For 10 films with (100) faces, the table gives band gap and ionisation energy as calculated with HSE06@PBE in GPAW 26.7.0. All structures had first been relaxed, using PBEsol.

```
crystal          crystal structure             film  band gap (eV)  ionisation energy (eV)
ZrGeO4(100)                   C2/m           11.2 Å            5.3                     8.1
Mg3Se2S(100)                 I-4m2            6.2 Å            3.6                     6.5
Zn2TeSe(100)                Pmn2_1            8.3 Å            3.0                     6.1
CdHgS2(100)                 Pmn2_1            4.2 Å            2.8                     6.5
Ga3As2P(100)                  Imm2            4.0 Å            2.3                     5.7
Si5Sn(100)                   I-4m2  4.0 Å, H-capped            2.2                     5.1
AlGa2SbAs2(100)             Pmn2_1            4.1 Å            2.2                     5.6
Al2GaAs3(100)                I-4m2            8.0 Å            1.7                     5.6
Ga2AsP(100)                  P-4m2            9.8 Å            1.4                     5.4
Te8S(100)                       C2           14.7 Å            0.9                     4.9
```

The band gap is largest for ZrGeO4(100) and smallest for Te8S(100), at 5.3 eV and 0.9 eV. A higher ionisation energy tends to go with a larger band gap.

Compare Al2GaAs3(100) with Si5Sn(100): ionisation energy 5.6 eV against 5.1 eV, band gap 1.7 eV against 2.2 eV. The ionisation energy of Al2GaAs3(100) is higher, and still its band gap is smaller. The mean band gap is 1.9 eV among the 4 crystals that contain gallium and 3.0 eV among the rest.